The table below lists the maximum atomic spin moment and maximum gap near the Fermi level of 10 point defects in crystals that contain boron, all calculated with PBE0@PBE in GPAW 26.7.0. Structural relaxation had been carried out beforehand with PBEsol, and these structures were used without change.

```json
[
  {"crystal": "AlB5N6", "crystal structure": "R3", "defect": "C-doped, cell of 48 atoms", "max. spin moment of an atom (μB)": 0.19, "max. gap near the Fermi level (eV)": 4.5},
  {"crystal": "AlBO3", "crystal structure": "R-3c", "defect": "Ge-doped, cell of 40 atoms", "max. spin moment of an atom (μB)": 0.26, "max. gap near the Fermi level (eV)": 4.2},
  {"crystal": "Mg3B2O6", "crystal structure": "Pnnm", "defect": "12.5% Hg", "max. spin moment of an atom (μB)": 0.29, "max. gap near the Fermi level (eV)": 3.9},
  {"crystal": "NaBH4", "crystal structure": "P4_2/nmc", "defect": "Na vacancy, cell of 23 atoms", "max. spin moment of an atom (μB)": 0.07, "max. gap near the Fermi level (eV)": 3.8},
  {"crystal": "BaInBO3F2", "crystal structure": "P-62c", "defect": "In vacancy, cell of 47 atoms", "max. spin moment of an atom (μB)": 0.37, "max. gap near the Fermi level (eV)": 3.3},
  {"crystal": "BN", "crystal structure": "Cmc2_1", "defect": "Si-doped, +1% biaxial strain in the (11-20) plane, cell of 32 atoms", "max. spin moment of an atom (μB)": 0.20, "max. gap near the Fermi level (eV)": 3.1},
  {"crystal": "BaGaBH2O3", "crystal structure": "P6_3/m", "defect": "16.7% Ge", "max. spin moment of an atom (μB)": 0.13, "max. gap near the Fermi level (eV)": 2.9},
  {"crystal": "Al2B3N5", "crystal structure": "C2", "defect": "B vacancy (site 2 of 2), cell of 29 atoms", "max. spin moment of an atom (μB)": 0.23, "max. gap near the Fermi level (eV)": 2.2},
  {"crystal": "AlGa2BN4", "crystal structure": "Pm", "defect": "B vacancy, cell of 31 atoms", "max. spin moment of an atom (μB)": 0.24, "max. gap near the Fermi level (eV)": 2.2},
  {"crystal": "AlBP2", "crystal structure": "–", "defect": "Si-doped, sheet, cell of 32 atoms", "max. spin moment of an atom (μB)": 0.12, "max. gap near the Fermi level (eV)": 1.9}
]
```

Among these crystals, C-doped AlB5N6 has the largest maximum gap near the Fermi level, at 4.5 eV, while Si-doped AlBP2 has the smallest, at 1.9 eV. For these crystals, the maximum atomic spin moment and the maximum gap near the Fermi level appear to vary independently of one another.